Below are 6 crystals of three elements. For each, Poisson's ratio, volume per atom and shear modulus were computed with LDA in Quantum ESPRESSO.

| crystal | structure | Poisson's ratio | volume per atom (Å³) | shear modulus (GPa) |
|---|---|---|---|---|
| BaMgGe | half-Heusler | 0.365 | 30.53 | 11 |
| La4PTe3 | Pm-3m | 0.298 | 30.56 | 33 |
| Sc3PbS4 | Pm-3m | 0.274 | 18.76 | 52 |
| RuMoSi | half-Heusler | 0.344 | 15.58 | 83 |
| Nb2CN | P4/mmm | 0.257 | 10.58 | 198 |
| Hf2VB6 | R-3m | 0.162 | 8.95 | 245 |

The volume per atom ranges from 8.95 Å³ for Hf2VB6 to 30.56 Å³ for La4PTe3. Where the volume per atom is larger, the shear modulus is mostly lower. Exceptions exist. Take La4PTe3: its volume per atom, 30.56 Å³, is larger than that of BaMgGe, 30.53 Å³. Yet its shear modulus, 33 GPa, is higher than that of BaMgGe, 11 GPa.